Calculated outward shift of the neighbours and defect formation energy for zinc vacancies in crystals that contain tellurium

We ran PET-OMAD-S calculations in UPET 0.3.1 for 9 zinc vacancies in crystals that contain tellurium. The table shows the resulting outward shift of the neighbours and defect formation energy.

```json
[
  {"crystal": "TiZnTe4", "crystal structure": "P2/m", "defect": "Zn vacancy, cell of 23 atoms", "mean outward shift of neighbours (Å)": -0.15, "defect formation energy (eV)": 0.903},
  {"crystal": "ZnTe", "crystal structure": "P6_3mc", "defect": "Zn vacancy (site 1 of 3), cell of 35 atoms", "mean outward shift of neighbours (Å)": -0.18, "defect formation energy (eV)": 1.300},
  {"crystal": "HgZnTe2", "crystal structure": "P6_3mc", "defect": "Zn vacancy, cell of 31 atoms", "mean outward shift of neighbours (Å)": -0.19, "defect formation energy (eV)": 1.738},
  {"crystal": "ZnHg2Te3", "crystal structure": "Cm", "defect": "Zn vacancy (site 2 of 2), cell of 23 atoms", "mean outward shift of neighbours (Å)": -0.19, "defect formation energy (eV)": 1.895},
  {"crystal": "Zn5Cd5Te8S2", "crystal structure": "Cm", "defect": "Zn vacancy (site 5 of 5), cell of 39 atoms", "mean outward shift of neighbours (Å)": -0.20, "defect formation energy (eV)": 1.900},
  {"crystal": "Zn4Cd4Te7S", "crystal structure": "Cm", "defect": "Zn vacancy (site 2 of 4), cell of 31 atoms", "mean outward shift of neighbours (Å)": -0.03, "defect formation energy (eV)": 1.906},
  {"crystal": "Zn3BeCd4Te8", "crystal structure": "Pm", "defect": "Zn vacancy (site 1 of 3), cell of 31 atoms", "mean outward shift of neighbours (Å)": -0.15, "defect formation energy (eV)": 2.007},
  {"crystal": "ZnCd2Te2Se", "crystal structure": "P3m1", "defect": "Zn vacancy, cell of 23 atoms", "mean outward shift of neighbours (Å)": -0.18, "defect formation energy (eV)": 2.183},
  {"crystal": "Zn6TeSeS4", "crystal structure": "P3m1", "defect": "Zn vacancy (site 3 of 6), cell of 35 atoms", "mean outward shift of neighbours (Å)": -0.16, "defect formation energy (eV)": 2.955}
]
```

Sorting by defect formation energy does not bring any clear order into the outward shift of the neighbours. The Zn vacancy in Zn6TeSeS4 has the highest defect formation energy here (2.955 eV). The Zn vacancy in TiZnTe4 has the lowest (0.903 eV).

The defect formation energy of the Zn vacancy in ZnHg2Te3 (1.895 eV) is close to that of the Zn vacancy in Zn4Cd4Te7S (1.906 eV). The outward shift of the neighbours, however, is -0.19 Å for the Zn vacancy in ZnHg2Te3 and -0.03 Å for the Zn vacancy in Zn4Cd4Te7S. The 3 crystals that contain sulfur have a mean defect formation energy of 2.254 eV. The others average 1.671 eV.